**Properties of point defects in crystals that contain oxygen: maximum gap near the Fermi level, change in volume per atom and maximum atomic spin moment**

For 13 point defects in crystals that contain oxygen, the maximum gap near the Fermi level, change in volume per atom and maximum atomic spin moment were computed with PBEsol using VASP 6.6.1, and the results are given in the table.

| crystal | crystal structure | defect | max. gap near the Fermi level (eV) | change in volume (%) | max. spin moment of an atom (μB) |
|---|---|---|---|---|---|
| Fe2S3O12 | R-3 | Al-doped, cell of 34 atoms | 0.955 | -2.8 | 4.0 |
| MgZnO2 | Cm | 16.7% Cu | 0.917 | -0.3 | 0.6 |
| ZrTi2Pb3O9 | Pm | Fe-doped, cell of 30 atoms | 0.859 | -0.9 | 3.0 |
| Al4CdO7 | C2/c | 6.25% Hg | 2.330 | 2.1 | 0.2 |
| TiO2 | I4_1/amd | Al-doped, +2.4% biaxial strain in the (001) plane, cell of 24 atoms | 3.216 | -1.4 | 0.1 |
| ScAl2InO6 | R3 | Ti-doped, cell of 40 atoms | 3.570 | -0.6 | 0.8 |
| SiO2 | P3_221 | 11.1% Ga | 5.189 | 3.2 | 0.1 |
| Ba2HfO4 | I4/mmm | Lu-doped, cell of 35 atoms | 3.332 | 1.1 | 0.2 |
| ZrHfO4 | Pc | 12.5% N | 2.946 | 1.0 | 0.4 |
| MgGaInO4 | R3m | 6.25% N | 1.297 | 0.7 | 0.4 |
| MgO | rock salt | 3.7% Au | 1.728 | 2.0 | 0.5 |
| Mg4Zn3O7 | R3m | 4.76% N | 1.954 | 0.3 | 0.3 |
| Mg2SiO4 | spinel | 12.5% Ga | 4.658 | 1.5 | 0.1 |

As a rule, though with some exceptions, the maximum gap near the Fermi level is smaller for crystals whose maximum atomic spin moment is larger. Against this tendency, the maximum gap near the Fermi level of Ti-doped ScAl2InO6 is larger than that of Mg4Zn3O7 with 4.76% N, 3.570 eV as opposed to 1.954 eV, even though Ti-doped ScAl2InO6 has the larger maximum atomic spin moment of the two (0.8 μB as opposed to 0.3 μB).